# Computed values: elastic constant C44, elastic constant C33, Debye temperature and minimum optical phonon frequency of crystals of three elements

The table covers 14 crystals of three elements. Its columns give the elastic constant C44, elastic constant C33, Debye temperature and minimum optical phonon frequency, computed with PET-OMat-S in UPET.

| crystal | C44 (GPa) | C33 (GPa) | elastic Debye temperature (K) | min. optical phonon at Γ (cm⁻¹) |
|---|---|---|---|---|
| ZrMoN2 (P-6) | 137 | 513.14 | 602 | 182 |
| Fe2CoNi (R-3m) | 45 | 331.62 | 356 | 85 |
| TiTaW2 (P4mm) | 58 | 243.36 | 259 | 106 |
| Mn4Co3Ni (P4/mmm) | 107 | 241.84 | 470 | 104 |
| Fe6CoPt (P4/mmm) | 108 | 217.90 | 387 | 118 |
| NiRuSi (P-62m) | 106 | 213.30 | 402 | 89 |
| Ta2AlCu (P4/mmm) | 106 | 209.30 | 300 | 90 |
| AlCoAg (P3m1) | 37 | 197.99 | 320 | 79 |
| Ti2RuSi2 (P4/mbm) | 106 | 194.73 | 548 | 88 |
| YAlAs2 (P4/mmm) | 21 | 139.50 | 320 | -63 |
| Ni2BiBr (P-4m2) | 7 | 133.29 | 142 | 60 |
| LaMn4Zn8 (I4/mmm) | 42 | 100.57 | 311 | 92 |
| In7As6P (R3m) | 23 | 97.43 | 243 | 25 |
| LiCdSb (P6_3mc) | 12 | 40.29 | 187 | 37 |

The minimum optical phonon frequency ranges from -63 cm⁻¹ for YAlAs2 to 182 cm⁻¹ for ZrMoN2. Crystals with a higher minimum optical phonon frequency tend to have a higher elastic constant C44 as well. The rule is not strict. Compare LaMn4Zn8 and Ti2RuSi2. LaMn4Zn8 has the higher minimum optical phonon frequency, 92 cm⁻¹ against 88 cm⁻¹. But its elastic constant C44, 42 GPa, is lower than the 106 GPa of Ti2RuSi2. TiTaW2 and NiRuSi also break the pattern. TiTaW2 has the higher minimum optical phonon frequency, at 106 cm⁻¹ against 89 cm⁻¹. Yet its elastic constant C44 is lower: 58 GPa against 106 GPa. Look for negative frequencies first. Each one is an imaginary frequency, and even one is enough to show that the structure is unstable in this form.